This page collects shear modulus and longitudinal speed of sound for 10 crystals that contain zinc. All values come from Stillinger-Weber calculations in LAMMPS.

```
crystal                shear modulus (GPa)  longitudinal speed of sound (km/s)
Zn2CdHg3Te6 (P1)                      17.1                                3.13
ZnCd2Hg3Te6 (Cm)                      17.2                                3.10
Zn3Cd5Te8 (Cm)                        20.4                                3.56
Zn3CdHg2Te3Se3 (P31m)                 20.7                                3.54
Zn3HgSe4 (Cm)                         27.3                                4.10
Zn3HgTeSe3 (Cm)                       27.4                                4.07
Zn3Hg3TeS5 (P3m1)                     29.3                                4.48
Zn2CdSe2S (Cm)                        33.4                                4.73
ZnCd4Se3S2 (Cm)                       34.9                                4.49
Zn5CdTeSe3S2 (Cm)                     35.0                                4.97
```

Zn5CdTeSe3S2 shows the highest longitudinal speed of sound in the table, at 4.97 km/s, while ZnCd2Hg3Te6 has the lowest, at 3.10 km/s. Crystals with a higher longitudinal speed of sound mostly have a higher shear modulus as well. Compare Zn2CdHg3Te6 with ZnCd2Hg3Te6: Zn2CdHg3Te6 has the higher longitudinal speed of sound, 3.13 km/s against 3.10 km/s, while its shear modulus of 17.1 GPa is lower than the 17.2 GPa of ZnCd2Hg3Te6.